## Computed maximum gap near the Fermi level and change in volume per atom across point defects in crystals that contain zirconium

The table below lists the maximum gap near the Fermi level and change in volume per atom of 8 point defects in crystals that contain zirconium. All values were calculated with HSE06 in the unnamed code.

```
crystal    crystal structure                      defect  max. gap near the Fermi level (eV)  change in volume (%)
ZrO2                  Pca2_1  Ti-doped, cell of 48 atoms                                4.85                 −0.34
ZrSiO4              I4_1/amd  Se-doped, cell of 48 atoms                                4.47                  3.32
Ba2ZrO4               I4/mmm   S-doped, cell of 35 atoms                                4.20                  4.26
ZrZnN2                  P3m1   P-doped, cell of 36 atoms                                2.77                  2.71
BaZrO3      cubic perovskite                     16.7% P                                1.41                 11.67
SrZrO3                  Pnma                     8.33% P                                1.32                  8.18
LiZrAlPd               F-43m  Na-doped, cell of 32 atoms                                1.06                  1.21
ScZrAgSe4               Imma  Al-doped, cell of 28 atoms                                1.02                 −1.33
```

In this table the maximum gap near the Fermi level and the change in volume per atom show no clear relation to each other. The largest change in volume per atom in the table belongs to BaZrO3 with 16.7% P, at 11.67 %. At the other end, Al-doped ScZrAgSe4 has the smallest change in volume per atom, at −1.33 %. A mean change in volume per atom of 5.42 % is found for the 5 crystals that contain oxygen, against 0.86 % for the remaining ones.